Table: formation energy, elastic constant C13 and bulk modulus of crystals that contain nickel

Below are formation energy, elastic constant C13 and bulk modulus of 10 crystals that contain nickel. All values come from SevenNet-0 calculations run in SevenNet 0.13.0.

```json
[
  {"crystal": "In5Ni4Cu", "structure": "P4/m", "formation energy (eV/atom)": -0.089, "C13 (GPa)": 120, "bulk modulus (GPa)": 122},
  {"crystal": "CoNiP2", "structure": "P-3m1", "formation energy (eV/atom)": -0.517, "C13 (GPa)": 155, "bulk modulus (GPa)": 212},
  {"crystal": "CoNiCu2", "structure": "I-4m2", "formation energy (eV/atom)": 0.103, "C13 (GPa)": 148, "bulk modulus (GPa)": 167},
  {"crystal": "Al3CoNiRu", "structure": "P4mm", "formation energy (eV/atom)": -0.704, "C13 (GPa)": 176, "bulk modulus (GPa)": 202},
  {"crystal": "BaZrNi2Sb2", "structure": "R3m", "formation energy (eV/atom)": -0.713, "C13 (GPa)": 40, "bulk modulus (GPa)": 58},
  {"crystal": "InNiAu2", "structure": "I-4m2", "formation energy (eV/atom)": -0.075, "C13 (GPa)": 110, "bulk modulus (GPa)": 114},
  {"crystal": "CoNi2Sn6", "structure": "I4/mmm", "formation energy (eV/atom)": -0.164, "C13 (GPa)": 64, "bulk modulus (GPa)": 83},
  {"crystal": "Al2NiRu", "structure": "P4/mmm", "formation energy (eV/atom)": -0.734, "C13 (GPa)": 186, "bulk modulus (GPa)": 220},
  {"crystal": "NiIrRuSi6", "structure": "I4mm", "formation energy (eV/atom)": -0.441, "C13 (GPa)": 159, "bulk modulus (GPa)": 139},
  {"crystal": "Fe2NiRu", "structure": "R-3m", "formation energy (eV/atom)": 0.057, "C13 (GPa)": 81, "bulk modulus (GPa)": 177}
]
```

The elastic constant C13 spans 40 GPa (BaZrNi2Sb2) to 186 GPa (Al2NiRu). In most cases a higher bulk modulus comes with a higher elastic constant C13.

Not every pair follows this. For Fe2NiRu the bulk modulus is 177 GPa, for In5Ni4Cu it is 122 GPa, yet the elastic constant C13 of Fe2NiRu, at 81 GPa, is lower than the 120 GPa of In5Ni4Cu. The mean elastic constant C13 is 150 GPa among the 4 crystals that contain ruthenium and 106 GPa among the rest.